## Calculated electron mean free path at 300 K, elastic constant C11 and Fermi velocity of crystals of three elements

Values of electron mean free path at 300 K, elastic constant C11 and Fermi velocity are given for 8 crystals of three elements. They were obtained from PBEsol calculations run in the unnamed plane-wave code.

| crystal | structure | electron mean free path at 300 K (nm) | C11 (GPa) | mean Fermi velocity (×10⁵ m/s) |
|---|---|---|---|---|
| ZrTaC2 | P4/mmm | 6 | 548.35 | 7.5 |
| HfNbC2 | P4/mmm | 6 | 544.31 | 7.1 |
| HfTiC2 | P4/mmm | 16 | 494.47 | 5.2 |
| NiCu2Ag | P4/mmm | 30 | 209.79 | 4.8 |
| Ta2CuRh | I4/mmm | 4 | 255.72 | 4.6 |
| TiTaSi2 | P4/mmm | 3 | 215.41 | 4.2 |
| LaAlGa | P-6m2 | 4 | 155.59 | 4.1 |
| TiAgIr2 | P4/mmm | 5 | 373.31 | 3.1 |

Crystals with a higher elastic constant C11 tend to have a higher Fermi velocity. An exception is TiAgIr2: its elastic constant C11 is higher than that of NiCu2Ag (373.31 GPa against 209.79 GPa), yet its Fermi velocity is lower (3.1 ×10⁵ m/s against 4.8 ×10⁵ m/s).